This table contains 12 point defects in crystals that contain sulfur together with their change in volume per atom and substitution energy. None of the values were taken from elsewhere, since I calculated all of them with PET-MAD-S 1.6 in UPET.

```
crystal    crystal structure                                                             defect  change in volume (%)  substitution energy (eV)
SnPbTeS                  R3m                                         Ag-doped, cell of 28 atoms                  -2.6                      0.97
ZnS                 wurtzite                                          P-doped, cell of 36 atoms                   0.4                      2.31
Na4CaCS                P-6m2                                         As-doped, cell of 28 atoms                   1.8                      2.68
Cu3AsS4                I-42m                                         Si-doped, cell of 32 atoms                  -1.2                     -2.13
Ga3SbS4               I4/mmm                                         Sn-doped, cell of 32 atoms                  -0.1                     -0.75
GaCuHg2S4                I-4                                         In-doped, cell of 32 atoms                   0.1                     -0.79
ZnHgSeS                 Pmm2                                         In-doped, cell of 32 atoms                   0.1                     -0.90
ZnCd3SeS3               Pmm2                                          N-doped, cell of 32 atoms                  -2.7                      3.39
ScS                     R-3m  Se-doped, +3% biaxial strain in the (111) plane, cell of 32 atoms                   0.6                      0.63
Cu3SbS4                I-42m                                          W-doped, cell of 32 atoms                  -1.2                     -0.85
Cu2ZnSnS4                I-4                                         In-doped, cell of 32 atoms                   0.0                     -0.66
Cd3HgS4                P-43m                                         Ga-doped, cell of 32 atoms                  -1.7                     -1.18
```

For these crystals, knowing the substitution energy does not tell me much about the change in volume per atom. I found the largest change in volume per atom for As-doped Na4CaCS, at 1.8 %, while the smallest belongs to N-doped ZnCd3SeS3, at -2.7 %.

The defects are neutral, and their energies are for atoms exchanged with the pure elements.